## Computed band gap, ionisation energy and electron affinity across films with (100) faces

The following table gathers 15 films with (100) faces, together with their band gap, ionisation energy and electron affinity as calculated at the LDA level in VASP. Before these calculations, all structures were relaxed with a different method, PBEsol.

<table>
<tr><th>crystal</th><th>crystal structure</th><th>film</th><th>band gap (eV)</th><th>ionisation energy (eV)</th><th>electron affinity (eV)</th></tr>
<tr><td>SiO2(100)</td><td>P4_12_12</td><td>5.0 Å</td><td>5.543</td><td>8.89</td><td>3.35</td></tr>
<tr><td>MgTa2O6(100)</td><td>P4_2/mnm</td><td>9.5 Å</td><td>3.256</td><td>8.39</td><td>5.13</td></tr>
<tr><td>SnO2(100)</td><td>rutile</td><td>9.5 Å</td><td>1.593</td><td>8.37</td><td>6.78</td></tr>
<tr><td>PbClF(100)</td><td>P4/nmm</td><td>4.1 Å</td><td>3.612</td><td>7.24</td><td>3.63</td></tr>
<tr><td>GaInO3(100)</td><td>C2/m</td><td>12.7 Å</td><td>1.777</td><td>7.06</td><td>5.28</td></tr>
<tr><td>AlPS4(100)</td><td>I-4</td><td>11.1 Å</td><td>1.846</td><td>6.61</td><td>4.77</td></tr>
<tr><td>Li2SnO3(100)</td><td>Cmc2_1</td><td>5.0 Å</td><td>2.425</td><td>6.52</td><td>4.09</td></tr>
<tr><td>Na2CdSnTe4(100)</td><td>I-42m</td><td>12.3 Å</td><td>0.744</td><td>5.68</td><td>4.94</td></tr>
<tr><td>GaInTe5(100)</td><td>I-4</td><td>11.9 Å</td><td>0.927</td><td>5.52</td><td>4.59</td></tr>
<tr><td>GePbSeS(100)</td><td>Pmn2_1</td><td>8.0 Å</td><td>0.815</td><td>4.85</td><td>4.04</td></tr>
<tr><td>Si2Ge(100)</td><td>C2/m</td><td>11.7 Å, H-capped</td><td>0.874</td><td>4.68</td><td>3.81</td></tr>
<tr><td>GeSn(100)</td><td>Pmma</td><td>10.8 Å, H-capped</td><td>0.339</td><td>4.49</td><td>4.15</td></tr>
<tr><td>RbLiSe(100)</td><td>P4/nmm</td><td>11.4 Å</td><td>1.935</td><td>4.21</td><td>2.27</td></tr>
<tr><td>BaCdAsF(100)</td><td>P4/nmm</td><td>8.8 Å</td><td>0.898</td><td>3.78</td><td>2.88</td></tr>
<tr><td>Y2TeO2(100)</td><td>I4/mmm</td><td>7.8 Å</td><td>0.828</td><td>3.16</td><td>2.33</td></tr>
</table>

On the whole, the ionisation energy rises along with the band gap: where the band gap is larger, the ionisation energy is usually higher too. You can see an exception in RbLiSe(100) and Na2CdSnTe4(100): RbLiSe(100) has the larger band gap of the two, 1.935 eV compared with 0.744 eV, and still its ionisation energy (4.21 eV) is lower than that of Na2CdSnTe4(100) (5.68 eV). A further exception is Li2SnO3(100). Its band gap of 2.425 eV is larger than that of SnO2(100), which has 1.593 eV, but its ionisation energy is lower, at 6.52 eV compared with 8.37 eV. Grouping the crystals gives the following means for the band gap: 0.676 eV for the 3 that contain germanium, and 2.115 eV for the remainder.